**Computed distance to the site's neighbours and change in volume per atom of point defects in crystals that contain tantalum**

We run LAMMPS with EAM on 8 point defects in crystals that contain tantalum and report their calculated distance to the site's neighbours and change in volume per atom in the table.

| crystal | crystal structure | defect | mean distance to neighbours (Å) | change in volume (%) |
|---|---|---|---|---|
| TaCo3 | Cu3Au type | 25% W | 2.592 | −0.219 |
| TiTaAl6 | P4/mmm | W-doped, +1% biaxial strain in the (001) plane, cell of 32 atoms | 2.882 | −0.063 |
| TaW | Cmmm | 12.5% Mo | 2.793 | −0.031 |
| TaPd3 | I4/mmm | Au-doped, cell of 36 atoms | 2.834 | 0.384 |
| TaW3Mo2 | Cm | 16.7% Zr | 2.779 | 0.433 |
| Ta | bcc | 3.12% Zr | 2.909 | 0.697 |
| TaMo5 | Cmmm | 5% Pb | 2.897 | 3.757 |
| Ta2Al5Ag | P4/mmm | Pb-doped, cell of 32 atoms | 3.091 | 4.978 |

At 4.978 %, the change in volume per atom of Pb-doped Ta2Al5Ag exceeds that of every other crystal here, and at −0.219 %, the change in volume per atom of TaCo3 with 25% W falls below all the rest. Crystals with a larger distance to the site's neighbours mostly have a larger change in volume per atom as well. W-doped TiTaAl6 and TaW3Mo2 with 16.7% Zr run against this tendency: W-doped TiTaAl6 has the larger distance to the site's neighbours of the two (2.882 Å against 2.779 Å), yet its change in volume per atom, −0.063 %, is smaller than that of TaW3Mo2 with 16.7% Zr, 0.433 %.